For 11 elemental crystals, the Drude plasma energy and volume per atom were calculated with vdW-DF-C09 using SIESTA, and the results are given below.

```
crystal  structure  Drude plasma energy (eV)  volume per atom (Å³)
Li             hcp                     6.554                 20.35
Pd             fcc                     7.369                 14.52
Mg             hcp                     7.760                 22.53
Re             hcp                     7.793                 14.62
Pt             fcc                     8.790                 15.10
In            R-3m                     9.427                 26.51
In            Cmcm                     9.747                 26.65
In             hcp                     9.752                 26.69
Rh             fcc                    10.121                 13.60
In          I4/mmm                    10.320                 26.40
Ir             fcc                    10.737                 14.18
```

The Drude plasma energy ranges from 6.554 eV for Li to 10.737 eV for Ir. Comparing the Drude plasma energy with the volume per atom across the table reveals no clear pattern. The 4 crystals that contain indium have a mean Drude plasma energy of 9.812 eV, while the others have one of 8.446 eV. Although Mg and Re are close in Drude plasma energy (7.760 eV against 7.793 eV), their volumes per atom are clearly apart: 22.53 Å³ for Mg and 14.62 Å³ for Re.